Elemental crystals: volume per atom, bulk modulus, density of states near the Fermi level and Fermi velocity

GPAW 26.7.0 calculations with r2SCAN+D3(BJ) gave the volume per atom, bulk modulus, density of states near the Fermi level and Fermi velocity of the 8 elemental crystals set out in the table.

```
crystal  structure  volume per atom (Å³)  bulk modulus (GPa)  DOS within 0.2 eV of the Fermi level (states/eV per atom)  mean Fermi velocity (×10⁵ m/s)
Li             fcc                  20.1                  14                                                       0.45                           8.764
Li             bcc                  20.2                  14                                                       0.43                           9.265
Cd             hcp                  20.9                  55                                                       0.19                          14.498
Se           Pm-3m                  21.8                  82                                                       0.46                          16.817
Mg             bcc                  21.9                  41                                                       0.37                          11.136
Tl             hcp                  29.1                  35                                                       0.41                          11.553
Te           Pm-3m                  31.5                  57                                                       0.55                          15.901
Na             bcc                  36.2                   8                                                       0.43                          11.292
```

The highest bulk modulus in the table belongs to Se (82 GPa), and the lowest to Na (8 GPa). On the whole, crystals with a higher bulk modulus also have a higher Fermi velocity. The tendency is not without exceptions. Li (fcc) goes against this: its bulk modulus is higher than that of Na (14 GPa against 8 GPa), yet its Fermi velocity is lower (8.764 ×10⁵ m/s against 11.292 ×10⁵ m/s).